### Calculated maximum atomic spin moments of crystals that contain iron

Below are calculated values of the maximum atomic spin moments for 8 crystals that contain iron. The method is MS2, and the program is GPAW. Unlike the other columns, the mean atomic mass comes from the formula alone.

| crystal | structure | max. spin moment of an atom (μB) | mean atomic mass (u) |
|---|---|---|---|
| FePt | P4/mmm | 3.1 | 125 |
| FeW | CsCl type | 1.7 | 120 |
| Fe2NiPt | P4/mmm | 2.9 | 91 |
| Fe3Ge | Cu3Au type | 2.2 | 60 |
| Fe2Co5Ni | P4/mmm | 2.7 | 58 |
| FeNi | P4/mmm | 2.8 | 57 |
| BaFe2PbO6 | P4/mmm | 3.1 | 55 |
| BaZrFe2O6 | P4/mmm | 0.9 | 44 |

The data give no clear trend between the maximum atomic spin moment and the mean atomic mass.